Calculated Young's modulus, elastic constant C12, Debye temperature and minimum optical phonon frequency for 7 crystals that contain tantalum are given in the table. The calculations used MACE-MPA-0 as implemented in MACE 0.3.16.

| crystal | Young's modulus (GPa) | C12 (GPa) | elastic Debye temperature (K) | min. optical phonon at Γ (cm⁻¹) |
|---|---|---|---|---|
| Ti2TaNbC4 (P4/mmm) | 514.01 | 215.31 | 762.33 | 125 |
| TaNbRuW (F-43m) | 300.84 | 244.85 | 369.91 | 133 |
| Ta3W3N4 (P4mm) | 261.80 | 347.94 | 359.15 | 47 |
| Ta3Pd (Pm-3n) | 195.34 | 142.35 | 278.39 | 79 |
| Sr2TaInO6 (P4/mmm) | 189.88 | 80.97 | 457.62 | −115 |
| Ta2VN3 (P-62m) | 131.81 | 418.37 | 303.32 | 70 |
| Ta3SnTe6 (P6_3/mcm) | 53.57 | 18.11 | 175.41 | 18 |

On the whole, the Young's modulus follows the minimum optical phonon frequency: where the minimum optical phonon frequency is higher, the Young's modulus is usually higher too. An exception is TaNbRuW: its minimum optical phonon frequency (133 cm⁻¹) is higher than that of Ti2TaNbC4 (125 cm⁻¹), yet its Young's modulus (300.84 GPa) is lower than that of Ti2TaNbC4 (514.01 GPa). The highest Young's modulus in the table belongs to Ti2TaNbC4 (514.01 GPa), and the lowest to Ta3SnTe6 (53.57 GPa). In the table above, negative phonon frequencies denote imaginary frequencies. An imaginary frequency indicates that the structure is not stable in this form.